## Point defects in crystals that contain niobium: gap between filled and empty levels, outward shift of the neighbours and maximum shift of a host atom

The following values of gap between filled and empty levels, outward shift of the neighbours and maximum shift of a host atom were calculated for 15 point defects in crystals that contain niobium with PBEsol, using Quantum ESPRESSO.

| crystal | crystal structure | defect | gap between filled and empty levels (eV) | mean outward shift of neighbours (Å) | max. shift of a host atom (Å) |
|---|---|---|---|---|---|
| YNbO4 | C2/c | Y-on-Nb antisite, cell of 24 atoms | 0.1 | 0.27 | 0.4 |
| NbPO5 | P4/nmm | O vacancy (next to 1 Nb), cell of 27 atoms | 0.1 | 0.33 | 0.3 |
| NbO2 | I4_1/a | O vacancy (site 1 of 2), cell of 23 atoms | 0.0 | -0.05 | 0.2 |
| LiNbO3 | R-3 | Nb-on-Li antisite, cell of 40 atoms | 0.0 | -0.09 | 0.2 |
| Ta3NbO10 | P1 | O vacancy (site 1 of 10), cell of 27 atoms | 0.6 | -0.11 | 0.2 |
| TaNb3Al4O16 | Immm | Nb-on-Al antisite (site 2 of 2), cell of 24 atoms | 0.3 | 0.04 | 0.2 |
| NaLiNb2O6 | R3 | O vacancy (4-fold site), cell of 39 atoms | 0.1 | 0.03 | 0.1 |
| KNbO3 | Amm2 | O vacancy (5-fold site), cell of 29 atoms | 0.0 | 0.06 | 0.1 |
| Li2TaNbO6 | R3 | Li vacancy (site 1 of 2), cell of 39 atoms | 0.0 | 0.10 | 0.1 |
| K3NbO8 | I-42m | K vacancy (12-fold site), cell of 23 atoms | 0.0 | 0.05 | 0.1 |
| K2TaNbO6 | Fm-3m | K vacancy, cell of 39 atoms | 0.0 | 0.02 | 0.1 |
| TaNbAs2 | Imm2 | Nb vacancy, −2.4% biaxial strain in the (001) plane, cell of 35 atoms | 0.0 | -0.08 | 0.1 |
| Li2NbSbO6 | R-3 | Nb-on-Sb antisite, cell of 40 atoms | 2.8 | -0.01 | 0.0 |
| TaNbO5 | Pmc2_1 | Ta-on-Nb antisite, cell of 28 atoms | 2.8 | 0.00 | 0.0 |
| TaNb2VO10 | P-4 | Ta-on-Nb antisite, cell of 28 atoms | 2.1 | 0.00 | 0.0 |

Within this set, the maximum shift of a host atom does not follow the outward shift of the neighbours in any clear way. The outward shift of the neighbours ranges from -0.11 Å for the O vacancy in Ta3NbO10 to 0.33 Å for the O vacancy in NbPO5.